**Results for crystals of the CsCl type: shear modulus, bulk modulus and lattice parameter a**

Here I collect 15 crystals of the CsCl type together with their shear modulus, bulk modulus and lattice parameter a. All values come from my own PET-MAD-S 1.6 calculations in UPET.

| crystal | shear modulus (GPa) | bulk modulus (GPa) | a (Å) |
|---|---|---|---|
| ZnNi | 38.7 | 152.4 | 2.8458 |
| AlNi | 73.9 | 144.1 | 2.8629 |
| GaNi | 39.6 | 145.0 | 2.8786 |
| MgNi | 30.8 | 86.3 | 3.0088 |
| LiAg | 13.4 | 42.1 | 3.1486 |
| MgPd | 30.7 | 91.9 | 3.1543 |
| WMo | 96.4 | 218.6 | 3.1686 |
| ScRu | 54.6 | 128.6 | 3.1949 |
| NbW | 57.5 | 162.7 | 3.2418 |
| TaNb | 26.1 | 120.8 | 3.3143 |
| CdAg | 15.0 | 75.1 | 3.3481 |
| LiPb | 10.2 | 35.5 | 3.5449 |
| YZn | 33.5 | 63.7 | 3.5682 |
| YCd | 31.3 | 65.1 | 3.7376 |
| InI | 8.1 | 18.9 | 4.2259 |

Broadly, I see shear modulus and bulk modulus rising and falling together here, in the sense that a higher shear modulus tends to come with a higher bulk modulus. I would point to YZn and TaNb as a case that goes against this. Although YZn has the higher shear modulus (33.5 GPa, compared with 26.1 GPa), its bulk modulus (63.7 GPa) is lower than that of TaNb (120.8 GPa). Another exception I want to point out is AlNi against ZnNi: AlNi has the higher shear modulus (73.9 GPa versus 38.7 GPa), but its bulk modulus of 144.1 GPa is lower than the 152.4 GPa of ZnNi.